Below are 11 magnesium interstitials. Their defect formation energy, maximum gap near the Fermi level and maximum shift of a host atom come from calculations with PBEsol in VASP.

| crystal | crystal structure | defect | defect formation energy (eV) | max. gap near the Fermi level (eV) | max. shift of a host atom (Å) |
|---|---|---|---|---|---|
| MgTi2GeO6 | R3 | Mg interstitial, cell of 41 atoms | 0.353 | 1.1 | 0.509 |
| Mg2Zn4Te3Se3 | P3m1 | Mg interstitial, cell of 37 atoms | 0.953 | 0.4 | 2.702 |
| Mg2Zn2SeS3 | P3m1 | Mg interstitial, cell of 33 atoms | 1.073 | 0.6 | 2.838 |
| MgZnSeS | P3m1 | Mg interstitial, cell of 49 atoms | 1.096 | 1.1 | 2.622 |
| MgZn3O4 | P3m1 | Mg interstitial, −2% biaxial strain in the (0001) plane, cell of 33 atoms | 1.410 | 0.9 | 1.632 |
| MgAl2Se2S2 | I4_1md | Mg interstitial, cell of 29 atoms | 1.468 | 0.9 | 1.735 |
| MgZn2Se3 | P3m1 | Mg interstitial, cell of 25 atoms | 1.607 | 0.6 | 2.449 |
| Mg3SeS2 | I-4m2 | Mg interstitial, cell of 31 atoms | 2.890 | 2.1 | 0.465 |
| RbMgH3 | cubic perovskite | Mg interstitial, cell of 41 atoms | 4.926 | 1.5 | 1.183 |
| MgS | wurtzite | Mg interstitial, +1.6% biaxial strain in the (0001) plane, cell of 37 atoms | 6.076 | 2.6 | 0.362 |
| Mg2SiO4 | Pbam | Mg interstitial, cell of 29 atoms | 7.128 | 2.8 | 0.835 |

There is a trend in the table. Crystals with a larger maximum gap near the Fermi level tend to have a higher defect formation energy. Compare the Mg interstitial in MgTi2GeO6 with the Mg interstitial in MgZn2Se3. The maximum gap near the Fermi level is larger for the Mg interstitial in MgTi2GeO6 (1.1 eV) than for the Mg interstitial in MgZn2Se3 (0.6 eV). But the defect formation energy of the Mg interstitial in MgTi2GeO6 (0.353 eV) is lower than that of the Mg interstitial in MgZn2Se3 (1.607 eV). The Mg interstitial in MgZnSeS and the Mg interstitial in MgAl2Se2S2 are also an exception. The Mg interstitial in MgZnSeS has the larger maximum gap near the Fermi level (1.1 eV against 0.9 eV), but its defect formation energy is lower (1.096 eV against 1.468 eV). Of the crystals in the table, 5 contain zinc. On average, their defect formation energy is 1.228 eV. For the remaining ones it is 3.807 eV. Of all the crystals, the Mg interstitial in Mg2SiO4 has the highest defect formation energy (7.128 eV). The Mg interstitial in MgTi2GeO6 has the lowest defect formation energy (0.353 eV). Each defect is neutral. Its energy is for atoms taken from or given to the pure elements.